**Point defects in crystals that contain aluminium: distance to the site's neighbours and maximum gap near the Fermi level**

For 8 point defects in crystals that contain aluminium we tabulate the distance to the site's neighbours and maximum gap near the Fermi level. These are computed results, obtained with r2SCAN using VASP.

```
crystal     crystal structure                      defect  mean distance to neighbours (Å)  max. gap near the Fermi level (eV)
Al2SbAs                 P-4m2  Cd-doped, cell of 32 atoms                            2.701                                0.88
AlGa2In2P5                 Cm  Mg-doped, cell of 30 atoms                            2.501                                1.81
Al3InSb4                P-43m                      25% Ge                            2.539                                0.95
AlInP2                  P-4m2                    12.5% Pb                            2.695                                0.79
TaAlO4                   Pbcn                    3.12% Cl                            2.342                                3.74
Al2GaInN4               P-42m  Si-doped, cell of 32 atoms                            1.788                                2.25
Al4AsP3                    Pm                      25% Zn                            2.392                                1.78
Zn3Al2S6                   R3   N-doped, cell of 33 atoms                            1.935                                1.83
```

There is a tendency, rather than a strict rule, for a larger maximum gap near the Fermi level to accompany a smaller distance to the site's neighbours. One case running against this is Cd-doped Al2SbAs, whose maximum gap near the Fermi level (0.88 eV) exceeds that of AlInP2 with 12.5% Pb (0.79 eV) while its distance to the site's neighbours (2.701 Å) is larger than that of AlInP2 with 12.5% Pb (2.695 Å). The largest maximum gap near the Fermi level in the table belongs to TaAlO4 with 3.12% Cl, at 3.74 eV, and the smallest to AlInP2 with 12.5% Pb, at 0.79 eV. Compare Mg-doped AlGa2In2P5 and N-doped Zn3Al2S6: their maximum gaps near the Fermi level are almost equal, at 1.81 eV and 1.83 eV, whereas their distances to the site's neighbours differ markedly, at 2.501 Å and 1.935 Å.